Crystals that contain oxygen: minimum direct gaps

Table entries give the minimum direct gaps for 10 crystals that contain oxygen. These values come from PBE calculations carried out in SIESTA 5.4.2. Each crystal structure had first been relaxed using r2SCAN. The mean atomic mass is determined by the formula and does not depend on the calculations.

| crystal | minimum direct gap (eV) | mean atomic mass (u) |
|---|---|---|
| ZrTi2Pb3O9 (Pmm2) | 2.3 | 63.5 |
| LaTaO4 (P2_1/c) | 3.5 | 64.0 |
| NaLaZr2O6 (Fm-3m) | 2.6 | 44.0 |
| NaSn2BiO6 (P4mm) | 1.7 | 56.5 |
| MgHfCdGeO6 (R3) | 3.1 | 48.4 |
| NaLaZr2O6 (Imm2) | 3.7 | 44.0 |
| SrSn2PbO6 (I-42m) | 1.8 | 62.8 |
| SrZr2PbO6 (P4/mmm) | 3.1 | 57.3 |
| CaZr2PbO6 (P4/mmm) | 2.9 | 52.6 |
| Ba2TaBiO6 (C2/m) | 2.6 | 76.1 |

The minimum direct gap ranges from 1.7 eV for NaSn2BiO6 to 3.7 eV for NaLaZr2O6 (Imm2). The mean atomic mass does not follow the minimum direct gap in any evident way. Among the 3 entries that contain lanthanum, the mean minimum direct gap is 3.3 eV. Among the other entries, it is 2.5 eV.

Such calculations do not establish that the crystals can be made. Some of them have been described only on paper.